# Calculated density and volume per atom for crystals of space group P6_3/mmc

These 9 crystals of space group P6_3/mmc are listed with their density and volume per atom, which we calculated with PBE in VASP 6.6.1. The formula alone gives the mean atomic mass. It does not depend on the calculations.

```
crystal  mean atomic mass (u)  density (g/cm³)  volume per atom (Å³)
Rb3As                    82.8              3.1                  45.0
Mg3Ag                    45.2              3.7                  20.2
CsPdCl3                  69.1              4.0                  28.7
LaAl3                    55.0              4.1                  22.3
Li2MgPb                  61.3              4.5                  22.8
TiMn2                    52.6              6.9                  12.6
YAuO2                    79.5              7.8                  16.8
InCoCu                   79.1              8.9                  14.7
CoPtSi                   94.0             12.4                  12.6
```

On the whole, the crystals with a higher density are the ones with a smaller volume per atom. The trend fails for Li2MgPb and Mg3Ag. Li2MgPb leads in density, 4.5 g/cm³ to 3.7 g/cm³, and yet its volume per atom of 22.8 Å³ is larger than the 20.2 Å³ of Mg3Ag. Why is Li2MgPb denser than Mg3Ag when its atoms take up more room? Density is mean atomic mass over volume per atom. The mean atomic mass of Li2MgPb is 61.3 u, against 45.2 u for Mg3Ag, and that more than makes up for the larger volume.